# Calculated volume per atom and density for crystals with the bcc structure

VASP was used with r2SCAN+D3(BJ) to calculate volume per atom and density. The calculations cover 10 crystals with the bcc structure. The table below gives the results.

| crystal | volume per atom (Å³) | density (g/cm³) |
|---|---|---|
| K | 74.135 | 0.876 |
| Ca | 42.457 | 1.567 |
| Bi | 30.306 | 11.450 |
| Pb | 30.194 | 11.395 |
| Sb | 26.241 | 7.705 |
| In | 25.956 | 7.346 |
| Li | 20.267 | 0.569 |
| As | 18.271 | 6.809 |
| Ag | 17.014 | 10.528 |
| Al | 15.790 | 2.837 |

The volume per atom ranges from 15.790 Å³ for Al to 74.135 Å³ for K. In this table, the density and the volume per atom show no clear relation. Density equals mean atomic mass over volume per atom. The factor 1.6605 converts u per Å³ into g/cm³.